The table below lists the maximum gap near the Fermi level and defect formation energy of 8 point defects in crystals that contain germanium, calculated with rVV10 in VASP 6.6.1.

```
crystal      crystal structure                                                               defect  max. gap near the Fermi level (eV)  defect formation energy (eV)
GeSnO4                   P-3m1                                     H interstitial, cell of 25 atoms                                 1.3                        -0.230
ScGe2SbTe5                P3m1                                         Sb vacancy, cell of 35 atoms                                 0.5                         1.089
GeSb2Te2Se2                R3m                          Sb vacancy (next to 6 Se), cell of 27 atoms                                 0.3                         1.268
GeBi2Te4                  R-3m                           Te vacancy (3-fold site), cell of 27 atoms                                 0.4                         1.468
GeSb2Se4                   R3m                           Se vacancy (site 2 of 4), cell of 27 atoms                                 0.3                         1.511
GeSnSe2                 Pmc2_1                 Se vacancy (next to 1 Ge and 2 Sn), cell of 31 atoms                                 0.6                         1.951
GeSe                      Pnma  Se vacancy, +2% biaxial strain in the (100) plane, cell of 31 atoms                                 0.6                         2.194
TiPtGe            half-Heusler                                         Pt vacancy, cell of 23 atoms                                 0.6                         3.093
```

The maximum gap near the Fermi level does not follow the defect formation energy in any clear way here. The Pt vacancy in TiPtGe has the highest defect formation energy in the table, at 3.093 eV, and the H interstitial in GeSnO4 the lowest, at -0.230 eV. Defect energies are given for neutral defects, with atoms exchanged with the pure elements.